# Table of density of states near the Fermi level, maximum shift of a host atom, defect formation energy and outward shift of the neighbours for point defects in crystals that contain nickel

Each of the 17 point defects in crystals that contain nickel in the table was calculated with PBE in the unnamed plane-wave code, and the columns give the resulting density of states near the Fermi level, maximum shift of a host atom, defect formation energy and outward shift of the neighbours.

```
crystal      crystal structure                                                        defect  DOS within 0.4 eV of the Fermi level (states/eV per atom)  max. shift of a host atom (Å)  defect formation energy (eV)  mean outward shift of neighbours (Å)
LaYNi2C4                  Pmm2                                   Y vacancy, cell of 31 atoms                                                      0.318                           0.25                           2.9                                   0.1
NiAgO2                    R-3m                           Ag-on-Ni antisite, cell of 28 atoms                                                      0.498                           0.23                           2.8                                   0.2
Al3NiCu2                  P2/m          Al vacancy (next to 4 Cu and 4 Ni), cell of 23 atoms                                                      0.273                           0.18                           1.4                                   0.0
NiPdSi2                 P2_1/m                    Si vacancy (8-fold site), cell of 31 atoms                                                      0.306                           0.16                           1.2                                   0.0
Ni4Si3Ge                    Pm          Si vacancy (next to 6 Ni and 2 Si), cell of 31 atoms                                                      0.328                           0.13                           1.9                                   0.0
Co3NiSi8                  Pmmm    Si vacancy (next to 3 Co, 1 Ni and 6 Si), cell of 23 atoms                                                      0.347                           0.13                           2.1                                   0.0
NiCu5Sn2                  Pmm2                    Cu vacancy (site 2 of 3), cell of 31 atoms                                                      0.391                           0.12                           0.5                                   0.0
Al6CoNi3Ru2               Cmmm             Al-on-Ni antisite (8-fold site), cell of 36 atoms                                                      0.450                           0.12                           1.4                                   0.1
Fe6Co5Ni                  Pmmm                    Co vacancy (site 3 of 3), cell of 23 atoms                                                      0.810                           0.10                           1.6                                  -0.1
Co2NiS4                 spinel                                  Co vacancy, cell of 27 atoms                                                      0.638                           0.09                           2.7                                   0.1
Fe2CoNiB4                   Pm                                  Co vacancy, cell of 31 atoms                                                      0.569                           0.07                           1.8                                   0.0
GaNi                 CsCl type                                  Ni vacancy, cell of 31 atoms                                                      0.481                           0.06                          -0.3                                  -0.1
Fe3Ni2                    C2/m                                  Ni vacancy, cell of 29 atoms                                                      0.950                           0.05                           1.8                                   0.0
FeNi4                     I4/m                                  Fe vacancy, cell of 29 atoms                                                      1.208                           0.04                           1.8                                   0.0
FeNi6Os                   C2/m                           Fe-on-Os antisite, cell of 32 atoms                                                      1.215                           0.02                          -0.7                                   0.0
Fe3CoNi8                  Cmmm  Co-on-Fe antisite (next to 2 Co and 10 Ni), cell of 24 atoms                                                      0.917                           0.02                           0.4                                   0.0
NiCu2                   I4/mmm                           Ni-on-Cu antisite, cell of 27 atoms                                                      0.835                           0.01                           0.0                                   0.0
```

Most crystals with a higher density of states near the Fermi level show a smaller maximum shift of a host atom, although the pattern is not strict. The tendency does not hold for the Ag-on-Ni antisite in NiAgO2 and the Si vacancy in Ni4Si3Ge. With 0.498 states/eV per atom against 0.328 states/eV per atom, the Ag-on-Ni antisite in NiAgO2 leads in density of states near the Fermi level, while its maximum shift of a host atom of 0.23 Å is larger than the 0.13 Å of the Si vacancy in Ni4Si3Ge. Averaged over the 6 crystals that contain iron, the density of states near the Fermi level is 0.945 states/eV per atom, compared with 0.442 states/eV per atom for the rest.

Defect energies are for neutral defects, with atoms exchanged with the pure elements.